Bulk modulus, mean nearest-neighbour distance and Young's modulus of crystals of space group Amm2

Calculated values of bulk modulus, mean nearest-neighbour distance and Young's modulus for 8 crystals of space group Amm2 follow. All runs used PET-OMAD-S in UPET.

| crystal | bulk modulus (GPa) | mean nearest-neighbour distance (Å) | Young's modulus (GPa) |
|---|---|---|---|
| Na3LiCr2O8 | 39 | 1.8172 | 43.3 |
| Ca2InSb | 38 | 3.0917 | 49.1 |
| Ca2AlSb | 40 | 2.9855 | 58.0 |
| TaCuTe3 | 54 | 2.6613 | 58.4 |
| Ca2GaSb | 41 | 2.9592 | 58.5 |
| Sr2Mg5Pt5 | 77 | 2.7205 | 88.3 |
| WMoO6 | 136 | 1.7949 | 152.5 |
| Nb3CN2 | 271 | 2.0936 | 369.3 |

The bulk modulus tends to be higher where the Young's modulus is higher. Ca2InSb runs against this: its Young's modulus is higher than that of Na3LiCr2O8 (49.1 GPa against 43.3 GPa), but its bulk modulus is lower (38 GPa against 39 GPa). The Young's modulus shows no steady direction in the series Ca2AlSb 58.0 GPa, Ca2GaSb 58.5 GPa, Ca2InSb 49.1 GPa, where one element moves down a group. Nb3CN2 has the highest Young's modulus in the table (369.3 GPa), and Na3LiCr2O8 has the lowest (43.3 GPa).